Calculated distance to the site's neighbours, substitution energy, gap between filled and empty levels and change in volume per atom of oxygen-doped crystals that contain sulfur

The distance to the site's neighbours, substitution energy, gap between filled and empty levels and change in volume per atom of the 9 oxygen-doped crystals that contain sulfur in the following table are calculated values, obtained with r2SCAN as implemented in the unnamed plane-wave code.

| crystal | crystal structure | defect | mean distance to neighbours (Å) | substitution energy (eV) | gap between filled and empty levels (eV) | change in volume (%) |
|---|---|---|---|---|---|---|
| KCSN | Pbcm | O-doped, cell of 32 atoms | 1.22 | -0.65 | 1.8 | -0.042 |
| CuBS2 | I-42d | O-doped, cell of 32 atoms | 1.42 | -1.60 | 2.0 | -1.104 |
| BaAl2Se2S2 | Cccm | O-doped, cell of 28 atoms | 1.77 | -1.95 | 3.8 | -2.196 |
| In2Ag2Se3S | C2 | O-doped, cell of 32 atoms | 2.23 | -0.52 | 0.4 | -2.964 |
| CdAg2SnSe2S2 | Fmm2 | O-doped, cell of 32 atoms | 2.25 | -0.48 | 0.2 | -2.576 |
| AgSbS | Pnma | O-doped, cell of 24 atoms | 2.26 | -0.43 | 0.2 | -3.089 |
| ZnAg2SiS4 | Pc | O-doped, cell of 32 atoms | 2.29 | -1.64 | 2.2 | -1.575 |
| Cu2ZnSnS4 | I-4 | O-doped, cell of 32 atoms | 2.30 | -0.50 | 0.4 | -1.486 |
| LiScS2 | R-3m | O-doped, cell of 52 atoms | 2.60 | -1.91 | 2.0 | -0.742 |

A mean gap between filled and empty levels of 0.8 eV is found for the 4 crystals that contain silver, against 2.0 eV for all other entries. In general, a higher substitution energy goes along with a smaller gap between filled and empty levels in this set. O-doped ZnAg2SiS4 and O-doped LiScS2 go against this: O-doped ZnAg2SiS4 has the higher substitution energy of the two (-1.64 eV against -1.91 eV), yet its gap between filled and empty levels is larger (2.2 eV against 2.0 eV). All defects considered here are neutral, with energies given for atoms exchanged with the pure elements.